For 14 crystals that contain silver, we calculated the Fermi velocity and density of states near the Fermi level with PBE, using FLEUR. The results are given below. Prior to these calculations, the structures were relaxed with LDA. The column of mean atomic mass is determined by the formula, not by the calculations.

| crystal | structure | mean Fermi velocity (×10⁵ m/s) | DOS within 0.2 eV of the Fermi level (states/eV per atom) | mean atomic mass (u) |
|---|---|---|---|---|
| Ca2AgAu | Heusler | 6.662 | 0.64 | 96.25 |
| Mg2AgAu | Heusler | 12.925 | 0.26 | 88.36 |
| Ti2Ag | I4/mmm | 3.362 | 0.71 | 67.87 |
| LiAg3 | Cmmm | 10.593 | 0.30 | 82.64 |
| Ag3Au | Cmmm | 12.130 | 0.27 | 130.15 |
| Li2AgSn | Heusler | 11.160 | 0.27 | 60.12 |
| ZnAg | R-3m | 12.031 | 0.27 | 86.62 |
| MgAg2 | Immm | 12.389 | 0.29 | 80.02 |
| Ag3Au | Cu3Au type | 10.897 | 0.26 | 130.15 |
| Li2AlAg | Heusler | 10.708 | 0.29 | 37.18 |
| Li2AgSb | Heusler | 6.635 | 0.28 | 60.88 |
| Cd2AgAu | Heusler | 14.827 | 0.24 | 132.41 |
| AgAu2Sn | P-6m2 | 7.852 | 0.49 | 155.13 |
| AgAuSb2 | Cmmm | 12.173 | 0.39 | 137.09 |

Where the density of states near the Fermi level is higher, the Fermi velocity is usually lower. MgAg2 departs from this trend. Its density of states near the Fermi level is higher than that of Ag3Au (Cu3Au type) (0.29 states/eV per atom against 0.26 states/eV per atom), yet its Fermi velocity is higher (12.389 ×10⁵ m/s against 10.897 ×10⁵ m/s). Ti2Ag has the highest density of states near the Fermi level in the table, and Cd2AgAu has the lowest density of states near the Fermi level.